This table lists the elastic constant C11, Drude plasma energy and shear modulus of 12 crystals that contain copper, as calculated with PBEsol in the unnamed plane-wave code.

| crystal | structure | C11 (GPa) | Drude plasma energy (eV) | shear modulus (GPa) |
|---|---|---|---|---|
| TiAlCuPt | F-43m | 195 | 1.9 | 44.20 |
| TiCu4Ru | F-43m | 313 | 2.5 | 54.61 |
| CuAgPt | half-Heusler | 189 | 2.8 | 28.49 |
| TiAlCuIr | F-43m | 223 | 3.8 | 57.33 |
| AlCoCu2 | P4mm | 187 | 4.4 | 53.89 |
| Al2CuRu3 | P-3m1 | 408 | 4.7 | 107.23 |
| Al3CoCu | P3m1 | 245 | 4.7 | 87.67 |
| NiCu2Ag | P4/mmm | 210 | 5.9 | 54.65 |
| CuAg2Ru | P3m1 | 278 | 6.0 | 55.31 |
| Al3NiCuPt | P4mm | 190 | 6.3 | 55.19 |
| AlCu2Pt | I-4m2 | 230 | 6.9 | 58.03 |
| InCuSn2 | P4/mmm | 68 | 9.1 | 6.60 |

With 9.1 eV, InCuSn2 has the highest Drude plasma energy listed, while TiAlCuPt has the lowest at 1.9 eV. There is no clear link between shear modulus and Drude plasma energy among these crystals. Close in shear modulus (54.61 GPa and 55.31 GPa), TiCu4Ru and CuAg2Ru are clearly apart in Drude plasma energy (2.5 eV and 6.0 eV).